The density, shear modulus and longitudinal speed of sound of 11 crystals that contain titanium are given below. Each value is a calculated result. The calculations used PBEsol in Quantum ESPRESSO 7.5.

| crystal | density (g/cm³) | shear modulus (GPa) | longitudinal speed of sound (km/s) |
|---|---|---|---|
| TiGeO3 (cubic perovskite) | 4.946 | 89 | 8.0 |
| TiNbH4 (P4/mmm) | 5.467 | 57 | 6.7 |
| Sc3TiRu4 (Im-3m) | 7.940 | 76 | 5.9 |
| TiSiSe (P4/nmm) | 5.462 | 93 | 6.8 |
| TiNb3H8 (Pm-3m) | 6.176 | 75 | 6.7 |
| TiPdSi (P-62m) | 6.958 | 88 | 6.6 |
| MgTiB4 (Pmmm) | 3.616 | 192 | 11.3 |
| TiMo2 (I4/mmm) | 8.677 | 95 | 6.2 |
| TiAl3Ru4 (Im-3m) | 8.256 | 108 | 6.7 |
| TiSiO4 (F-43m) | 1.883 | 26 | 9.0 |
| TiAu (P4/nmm) | 12.400 | 72 | 4.6 |

The longitudinal speed of sound mostly falls as the density grows. A few crystals may break this pattern. Compare TiAl3Ru4 with TiPdSi. The density is higher for TiAl3Ru4, at 8.256 g/cm³ against 6.958 g/cm³. The longitudinal speed of sound of TiAl3Ru4, 6.7 km/s, is nevertheless higher than that of TiPdSi, 6.6 km/s.